Crystals of space group I4_1/amd compared by minimum optical phonon frequency, electron–phonon coupling constant, c-axis Drude plasma energy and volume per atom

The table lists the minimum optical phonon frequency, electron–phonon coupling constant, c-axis Drude plasma energy and volume per atom of 9 crystals of space group I4_1/amd, all calculated with PBEsol in the unnamed plane-wave code.

| crystal | min. optical phonon at Γ (cm⁻¹) | electron–phonon coupling λ | c-axis Drude plasma energy (eV) | volume per atom (Å³) |
|---|---|---|---|---|
| Ti2N | 220.76 | 0.3 | 2.7 | 12.3 |
| SrSi2 | 126.12 | 0.4 | 2.8 | 22.0 |
| CaSi2 | 114.78 | 0.4 | 3.2 | 20.0 |
| LaSi2 | 112.76 | 0.5 | 5.3 | 21.0 |
| Sc2N | 202.50 | 0.6 | 3.3 | 15.5 |
| LaGe2 | 56.21 | 0.6 | 5.0 | 23.3 |
| TaB2 | 148.33 | 0.7 | 8.4 | 9.0 |
| Sn | 44.74 | 0.8 | 8.6 | 26.9 |
| LaGa2 | 50.54 | 1.1 | 3.6 | 23.0 |

As the electron–phonon coupling constant goes up, the c-axis Drude plasma energy mostly goes up with it. Take LaGa2 and LaSi2: the electron–phonon coupling constant is larger for LaGa2 (1.1 against 0.5), but the c-axis Drude plasma energy is lower (3.6 eV against 5.3 eV).